We calculated the mean nearest-neighbour distance and formation energy of 17 crystals that contain niobium. The method was PET-OMat-S. The calculations ran in UPET. Unlike the other values, the mean atomic mass is fixed by the formula.

| crystal | structure | mean nearest-neighbour distance (Å) | mean atomic mass (u) | formation energy (eV/atom) |
|---|---|---|---|---|
| Ta5NbW6 | Cm | 2.76 | 175 | −0.06 |
| TiNbAl5Mo | P4/mmm | 2.75 | 46 | −0.25 |
| Ti2NbAl8 | Cm | 2.72 | 37 | −0.35 |
| Ti2NbAl6 | C222 | 2.72 | 39 | −0.16 |
| LiNb | CsCl type | 2.71 | 50 | 0.61 |
| NbGe2 | P6_222 | 2.69 | 79 | −0.34 |
| Ti6TaNbSi8 | Fmmm | 2.60 | 49 | −0.47 |
| NbSi2 | P6_422 | 2.59 | 50 | −0.54 |
| TiNbAl3PtRu4 | Amm2 | 2.58 | 82 | −0.69 |
| Cs3NbAl2C3 | P-62m | 2.55 | 65 | 0.52 |
| Hf4NbN5 | Immm | 2.24 | 88 | −1.65 |
| NbVSiN | R3m | 2.21 | 46 | −0.63 |
| ZrTaNbN3 | Imm2 | 2.21 | 68 | −1.24 |
| TiNbC2 | Imma | 2.20 | 41 | −0.73 |
| ZrNb5CN5 | P4mm | 2.19 | 53 | −1.03 |
| Nb3VCN3 | Pmm2 | 2.14 | 48 | −0.83 |
| NbB2 | R-3m | 1.97 | 38 | −0.57 |

No crystal in the table has a mean nearest-neighbour distance above that of Ta5NbW6, which is 2.76 Å. No crystal has one below that of NbB2, which is 1.97 Å. The mean nearest-neighbour distance and the formation energy tend to rise together. There may be exceptions. Compare Hf4NbN5 with NbB2. Hf4NbN5 has a mean nearest-neighbour distance of 2.24 Å, NbB2 one of 1.97 Å. Still, Hf4NbN5 has a lower formation energy, with −1.65 eV/atom against −0.57 eV/atom. Compare Ti2NbAl8 with Cs3NbAl2C3. The mean nearest-neighbour distance is 2.72 Å for Ti2NbAl8 and 2.55 Å for Cs3NbAl2C3. Ti2NbAl8 thus has the larger mean nearest-neighbour distance. Its formation energy is nevertheless lower, with −0.35 eV/atom versus 0.52 eV/atom. This is another exception. The mean nearest-neighbour distance of Hf4NbN5 is 2.24 Å, close to the 2.21 Å of NbVSiN. Yet the formation energy of Hf4NbN5 is −1.65 eV/atom, while that of NbVSiN is −0.63 eV/atom.

Calculations of this kind do not show whether all of these crystals can be made. Some of them exist only on paper.